**Calculated minimum direct gap and lattice parameter a for crystals of space group P3m1 that contain phosphorus**

The table below lists 14 crystals of space group P3m1 that contain phosphorus with their minimum direct gap and lattice parameter a, all calculated with TPSS in VASP.

| crystal | minimum direct gap (eV) | a (Å) |
|---|---|---|
| MgCd2AsP | 0.2 | 4.261 |
| GaBPN | 0.5 | 3.200 |
| Al3Sb2P | 0.5 | 4.218 |
| B6Sb5P | 0.5 | 3.651 |
| Al6SbP5 | 0.5 | 3.953 |
| AlSbAsP | 0.7 | 3.896 |
| AlInAsP | 0.9 | 4.092 |
| Ga3InP4 | 0.9 | 3.943 |
| Al2Ga3InP6 | 1.1 | 3.920 |
| Al2GaAs2P | 1.5 | 3.985 |
| AlB2AsP2 | 1.7 | 3.481 |
| Al2InAsP2 | 1.7 | 4.035 |
| Al2GaAsP2 | 1.8 | 3.931 |
| Al3AsP2 | 2.0 | 3.926 |

The minimum direct gap does not follow the lattice parameter a in any clear way across this table. If we separate out the 3 crystals that contain boron, their lattice parameter a averages 3.444 Å. For the rest, the average is 4.015 Å. MgCd2AsP has the largest lattice parameter a of the table, 4.261 Å. At the other end is GaBPN, with 3.200 Å.